## Density and mean nearest-neighbour distance of crystals that contain rhenium

The table lists the density and mean nearest-neighbour distance of 8 crystals that contain rhenium, calculated with PBE+D3(BJ) in VASP.

```
crystal             density (g/cm³)  mean nearest-neighbour distance (Å)
Re2W2TeSe7 (Pm)                9.77                               2.5394
ReWTe2S2 (P3m1)                9.47                               2.5098
ReMoSe4 (Pmma)                 8.50                               2.5154
ReW3Se2S6 (P3m1)               8.38                               2.4259
ReMoSe2S2 (P2_1/m)             7.61                               2.4274
Re3S4Cl (P-1)                  7.44                               2.3812
ReMoP2Cl2 (P-6m2)              6.97                               2.5014
ReMoS4 (Pmma)                  6.67                               2.3876
```

Of all entries, Re2W2TeSe7 has the largest mean nearest-neighbour distance, at 2.5394 Å, while Re3S4Cl has the smallest, at 2.3812 Å. The mean nearest-neighbour distance mostly rises with the density: a higher density tends to come with a larger mean nearest-neighbour distance. The trend fails for ReW3Se2S6 against ReMoP2Cl2. With the higher density (8.38 g/cm³ against 6.97 g/cm³), ReW3Se2S6 has the smaller mean nearest-neighbour distance (2.4259 Å against 2.5014 Å).